The table below gives the densities of 13 crystals of space group P3m1, as calculated with PET-OMat-S in UPET. The mean atomic mass is not a result of the calculations. It follows directly from the chemical formula.

```
crystal     density (g/cm³)  mean atomic mass (u)
ScAlB2N4              3.409                 18.70
Al6AsN5               3.384                 25.57
ZnSiN2                4.678                 30.37
Si4GeC                3.152                 32.83
Al3SbP2               3.096                 44.11
Ga2BiN3               7.427                 65.07
ZnCdSe2               5.219                 83.93
Cs3SbAsBr9            3.948                 93.90
CoRu6Mo3             11.180                 95.32
Cd3TeSe2              5.389                103.80
MgPb2Se2S             6.737                104.78
In2Pd2Bi              9.660                130.29
GeSn2Pb3              6.796                155.27
```

The values of density lie between 3.096 g/cm³, found for Al3SbP2, and 11.180 g/cm³, found for CoRu6Mo3. The mean atomic mass generally increases with the density. Where the density is higher, the mean atomic mass is for the most part higher too. The tendency does not hold for ScAlB2N4 and Al3SbP2. With a density of 3.409 g/cm³, ScAlB2N4 lies above Al3SbP2 at 3.096 g/cm³, yet the mean atomic mass of ScAlB2N4 is lower, with 18.70 u against 44.11 u. Al3SbP2 is less dense than ScAlB2N4 despite its heavier atoms. The reason is the larger space each atom occupies in Al3SbP2, 23.659 Å³ as opposed to 9.107 Å³. Of the crystals listed, 3 contain aluminium. Their mean density is 3.296 g/cm³, compared with 6.419 g/cm³ for the others.